Calculated density and formation energy for crystals that contain carbon

For 13 crystals that contain carbon, the table gives the density and formation energy. These values come from calculations with SCAN, carried out in GPAW 26.7.0. The mean atomic mass is not a calculated result. It follows directly from the formula.

```json
[
  {"crystal": "HfC", "structure": "rock salt", "density (g/cm³)": 12.8, "mean atomic mass (u)": 95.25, "formation energy (eV/atom)": -1.0879},
  {"crystal": "TaNbC2", "structure": "P-6m2", "density (g/cm³)": 11.2, "mean atomic mass (u)": 74.47, "formation energy (eV/atom)": -0.5420},
  {"crystal": "NbC", "structure": "rock salt", "density (g/cm³)": 7.8, "mean atomic mass (u)": 52.46, "formation energy (eV/atom)": -0.6514},
  {"crystal": "HfSiC2", "structure": "P-4m2", "density (g/cm³)": 7.4, "mean atomic mass (u)": 57.65, "formation energy (eV/atom)": -0.0807},
  {"crystal": "Y3TlC", "structure": "Pm-3m", "density (g/cm³)": 6.9, "mean atomic mass (u)": 96.62, "formation energy (eV/atom)": -0.7495},
  {"crystal": "Sc3TlC", "structure": "Pm-3m", "density (g/cm³)": 6.3, "mean atomic mass (u)": 70.25, "formation energy (eV/atom)": -0.8847},
  {"crystal": "VC", "structure": "rock salt", "density (g/cm³)": 5.9, "mean atomic mass (u)": 31.48, "formation energy (eV/atom)": -0.5190},
  {"crystal": "Ge5C3", "structure": "P-43m", "density (g/cm³)": 5.7, "mean atomic mass (u)": 49.90, "formation energy (eV/atom)": 0.6076},
  {"crystal": "TiC", "structure": "rock salt", "density (g/cm³)": 4.9, "mean atomic mass (u)": 29.94, "formation energy (eV/atom)": -1.0099},
  {"crystal": "SiC", "structure": "rock salt", "density (g/cm³)": 4.1, "mean atomic mass (u)": 20.05, "formation energy (eV/atom)": 0.5175},
  {"crystal": "YC6", "structure": "Pm-3m", "density (g/cm³)": 4.0, "mean atomic mass (u)": 23.00, "formation energy (eV/atom)": 2.1276},
  {"crystal": "SiC", "structure": "P6_3mc", "density (g/cm³)": 3.2, "mean atomic mass (u)": 20.05, "formation energy (eV/atom)": -0.3075},
  {"crystal": "SiC", "structure": "wurtzite", "density (g/cm³)": 3.2, "mean atomic mass (u)": 20.05, "formation energy (eV/atom)": -0.3028}
]
```

On the whole, crystals with a higher mean atomic mass also have a higher density, though the pattern is not without exceptions. Y3TlC does not fit this tendency: its mean atomic mass is higher than that of TaNbC2 (96.62 u against 74.47 u), yet its density is lower (6.9 g/cm³ against 11.2 g/cm³). In Y3TlC the atoms are heavier than in TaNbC2, yet Y3TlC is the less dense of the two. The larger volume per atom, 23.37 Å³ against 11.03 Å³, explains this fully, because density is the mean atomic mass over the volume per atom.